# Calculated net spin moment per atom and formation energy of crystals of space group I4/mmm that contain platinum

Below are 8 crystals of space group I4/mmm that contain platinum with their net spin moment per atom and formation energy, as calculated in VASP with PBE. The mean atomic mass is not a calculated result. It follows directly from the formula.

| crystal | mean atomic mass (u) | net moment per atom (μB) | formation energy (eV/atom) |
|---|---|---|---|
| Co3Ni2Pt2 | 97.76 | 1.0 | -0.029 |
| Mn2CoNi12Pt | 66.76 | 1.0 | -0.060 |
| Co3Cu2Pt2 | 99.15 | 0.8 | -0.047 |
| FeCo2Pt2 | 112.77 | 1.4 | -0.055 |
| Al4CoNi2Pt | 59.92 | 0.1 | -0.690 |
| Co2NiCu11Pt2 | 79.11 | 0.2 | 0.023 |
| Al8Co4Ni2PtRh | 54.19 | 0.1 | -0.714 |
| Fe2PdPt | 103.30 | 1.7 | -0.149 |

There is a rough trend that the net spin moment per atom is larger where the mean atomic mass is higher. Co3Cu2Pt2 and Mn2CoNi12Pt do not follow this. The mean atomic mass of Co3Cu2Pt2 is higher (99.15 u versus 66.76 u), but its net spin moment per atom of 0.8 μB is smaller than the 1.0 μB of Mn2CoNi12Pt. Crystals that contain nickel (5 of them) have a mean net spin moment per atom of 0.5 μB, compared with 1.3 μB for the others.